## Crystals that contain platinum and their volume per atom, formation energy and density of states near the Fermi level

For 13 crystals that contain platinum, we calculated the volume per atom, formation energy and density of states near the Fermi level with LDA, running VASP 6.6.1. Here is what came out. We did not calculate the mean atomic mass. It is simply worked out from the formula.

| crystal | volume per atom (Å³) | formation energy (eV/atom) | mean atomic mass (u) | DOS within 0.2 eV of the Fermi level (states/eV per atom) |
|---|---|---|---|---|
| TiNb2Cu6Pt (P4mm) | 13.07 | -0.0827 | 81 | 0.8 |
| LiGa2Pt (Heusler) | 13.73 | -0.6652 | 85 | 0.2 |
| Co2NiPt (Pmmm) | 11.41 | -0.0098 | 93 | 1.2 |
| LiGaCdPt (F-43m) | 15.07 | -0.5268 | 96 | 0.3 |
| PtMoTe2S2 (P-6m2) | 20.57 | -0.1213 | 102 | 0.5 |
| Mn3PtIrMo3 (Pm) | 13.13 | -0.0908 | 105 | 1.2 |
| PtRu7 (P4/mmm) | 13.78 | 0.5224 | 113 | 1.8 |
| TaAlCoPt (P4mm) | 13.42 | -0.6771 | 115 | 0.5 |
| LiPt2Ge (Heusler) | 13.34 | -0.5699 | 117 | 0.5 |
| In2CuAgPt4 (P4/mmm) | 15.44 | -0.3529 | 148 | 0.2 |
| In2AgAuPt4 (P4/mmm) | 16.08 | -0.3350 | 164 | 0.2 |
| Pt4Mo (I4/m) | 14.77 | -0.2956 | 175 | 0.9 |
| PtPb4 (Ccce) | 26.25 | -0.1360 | 205 | 0.4 |

For the 3 crystals that contain lithium, the density of states near the Fermi level comes to 0.3 states/eV per atom on average, against 0.8 states/eV per atom for the remaining ones. On the whole, the formation energy follows the density of states near the Fermi level upward, although some crystals may not fit the trend. The trend does not hold for TaAlCoPt compared with In2AgAuPt4. With 0.5 states/eV per atom against 0.2 states/eV per atom, TaAlCoPt has the higher density of states near the Fermi level, but its formation energy of -0.6771 eV/atom is lower than that of In2AgAuPt4, which is -0.3350 eV/atom.